## Crystals of space group I4mm that contain sulfur compared by lattice parameter c, formation energy and mean nearest-neighbour distance

Listed below are 7 crystals of space group I4mm that contain sulfur together with their lattice parameter c, formation energy and mean nearest-neighbour distance, as calculated in MACE at the MACE-MPA-0+D3(BJ) level.

| crystal | c (Å) | formation energy (eV/atom) | mean nearest-neighbour distance (Å) |
|---|---|---|---|
| Ba2Ca2BiSbS | 17.93 | −1.397 | 2.9977 |
| Ba2Ca2BiAsS | 17.53 | −1.367 | 2.9598 |
| Ba2Ca2BiPS | 17.36 | −1.307 | 2.9407 |
| Y4Cu4Se3SO4 | 16.89 | −2.073 | 2.3316 |
| Y4Cu4SeS3O4 | 16.47 | −2.114 | 2.3149 |
| MgSnS2 | 11.45 | −0.904 | 2.5339 |
| ScBiSO2 | 11.32 | −2.140 | 2.3262 |

The lattice parameter c ranges from 11.32 Å for ScBiSO2 up to 17.93 Å for Ba2Ca2BiSbS. There is a tendency, rather than a strict rule, for a larger mean nearest-neighbour distance to accompany a larger lattice parameter c. One case running against this is MgSnS2, whose mean nearest-neighbour distance (2.5339 Å) exceeds that of Y4Cu4Se3SO4 (2.3316 Å) while its lattice parameter c (11.45 Å) is smaller than that of Y4Cu4Se3SO4 (16.89 Å). The series Ba2Ca2BiPS 17.36 Å, Ba2Ca2BiAsS 17.53 Å, Ba2Ca2BiSbS 17.93 Å replaces one element by the next one down its group, and the lattice parameter c grows each time.